Calculated mean nearest-neighbour distance and density of states near the Fermi level of crystals that contain thorium

The table below lists the mean nearest-neighbour distance and density of states near the Fermi level of 13 crystals that contain thorium, calculated with PBEsol in the unnamed code.

```
crystal     structure  mean nearest-neighbour distance (Å)  DOS within 0.2 eV of the Fermi level (states/eV per atom)
ThGd        CsCl type                                3.403                                                        1.9
ThRu2     cubic Laves                                2.830                                                        1.2
Th2In          I4/mcm                                3.175                                                        1.0
ThIr2     cubic Laves                                2.848                                                        0.9
Th2Ga          I4/mcm                                3.057                                                        0.9
Th2AlAu3        P-6m2                                2.869                                                        0.8
ThGa             R-3m                                3.068                                                        0.8
ThSe        rock salt                                2.936                                                        0.7
ThSi             Pnma                                2.803                                                        0.7
ThS         rock salt                                2.828                                                        0.6
ThFe2Si2       I4/mmm                                2.434                                                        0.6
ThRu2B2          Fddd                                2.223                                                        0.3
Th2SbN2        I4/mmm                                2.576                                                        0.2
```

There is a tendency for the density of states near the Fermi level to be higher where the mean nearest-neighbour distance is larger. Compared with ThRu2, ThGa has the larger mean nearest-neighbour distance (3.068 Å against 2.830 Å), but its density of states near the Fermi level, 0.8 states/eV per atom, is lower than the 1.2 states/eV per atom of ThRu2. For density of states near the Fermi level, the extremes are ThGd with 1.9 states/eV per atom and Th2SbN2 with 0.2 states/eV per atom.